Using PW91 as implemented in FLEUR, we computed the Fermi velocity and density of states near the Fermi level of 8 crystals that contain silicon. The table below summarizes these values. The crystal structures used here had been relaxed beforehand with a different method, PBE. Unlike the other columns, the mean atomic mass comes from the formula rather than from the calculations.

```
crystal,mean Fermi velocity (×10⁵ m/s),DOS within 0.2 eV of the Fermi level (states/eV per atom),mean atomic mass (u)
Ni2SiGe (Pmm2),5.3,0.47,54.53
NiSi2 (fluorite),6.9,0.30,38.29
NiSi (Pmmn),5.8,0.29,43.39
GaSi (I-4m2),11.2,0.45,48.90
SiSn (P-3m1),4.3,0.30,73.40
VSi (rock salt),3.5,1.01,39.51
HfWSi2 (P-6m2),4.3,0.46,104.62
Fe3Si (Fm-3m),2.6,0.76,48.91
```

The density of states near the Fermi level ranges from 0.29 states/eV per atom for NiSi up to 1.01 states/eV per atom for VSi. As a rule, though not without exceptions, a higher Fermi velocity goes along with a lower density of states near the Fermi level in this set. The trend does not hold for GaSi and NiSi. Although the Fermi velocity of GaSi, 11.2 ×10⁵ m/s, is higher than that of NiSi, 5.8 ×10⁵ m/s, its density of states near the Fermi level is higher, at 0.45 states/eV per atom against 0.29 states/eV per atom. The 3 crystals that contain nickel have a mean density of states near the Fermi level of 0.35 states/eV per atom, while the others average 0.60 states/eV per atom.